## The Young's modulus and elastic constant C33 of crystals of space group R-3m

In this example, MACE and MACE-MPA-0 were used to calculate the Young's modulus and elastic constant C33 for 9 crystals of space group R-3m, and the results are collected in the table below.

| crystal | Young's modulus (GPa) | C33 (GPa) |
|---|---|---|
| Hf2BC | 308.52 | 349 |
| CrAl2B6 | 291.17 | 458 |
| Nb2BO | 220.72 | 347 |
| Ni3Pd4 | 170.61 | 290 |
| TiNbO4 | 168.78 | 269 |
| CsLi6BiO6 | 135.95 | 185 |
| Nb2CO | 124.62 | 311 |
| SrCeH6 | 116.88 | 149 |
| Ge2SeS | 83.86 | 90 |

Among these crystals, Hf2BC has the highest Young's modulus (308.52 GPa). The lowest value, 83.86 GPa, is found for Ge2SeS. As a general pattern, the Young's modulus tends to be higher where the elastic constant C33 is higher. Some crystals may not follow it.

Not every pair follows it. Compare Nb2CO and TiNbO4: the elastic constant C33 of Nb2CO is 311 GPa, that of TiNbO4 is 269 GPa, but for the Young's modulus we find 124.62 GPa for Nb2CO and 168.78 GPa for TiNbO4, so the Young's modulus of Nb2CO is lower. Of the crystals listed, 3 contain boron. Their mean Young's modulus is 273.47 GPa, while the others have a mean of 133.45 GPa.